This entry covers 11 crystals that contain cobalt. Their Fermi velocity and degree of spin polarisation near the Fermi level were calculated with rev-vdW-DF2, using VASP. Before these calculations, each structure had been relaxed with PBEsol. The column of mean atomic mass comes from the formula, not from the calculations.

```
crystal           mean Fermi velocity (×10⁵ m/s)  degree of spin polarisation (%)  mean atomic mass (u)
HfCo (CsCl type)                           3.616                               12                 118.7
CoGe (R-3m)                                3.434                               17                  65.8
VCo3 (I4/mmm)                              2.313                               17                  56.9
MnCoNiPt (Pmmm)                            2.535                               34                  91.9
V2MnCo (P4/mmm)                            2.551                               38                  53.9
FeCoNiPt (Pmmm)                            3.417                               39                  92.1
FeCo3 (P4/mmm)                             3.157                               57                  58.2
FeCoNi (P3m1)                              2.378                               58                  57.8
CoCu (C2/m)                                2.962                               61                  61.2
NbCoAgRu (Pmmm)                            2.759                               62                  90.2
CoCu (CsCl type)                           3.157                               72                  61.2
```

Knowing the degree of spin polarisation near the Fermi level of a crystal in this table says little about its mean atomic mass. The degree of spin polarisation near the Fermi level is highest for CoCu (CsCl type), with 72 %. It is lowest for HfCo, with 12 %. CoCu (C2/m) and NbCoAgRu are close in degree of spin polarisation near the Fermi level: 61 % and 62 %. In mean atomic mass they are far apart: 61.2 u and 90.2 u.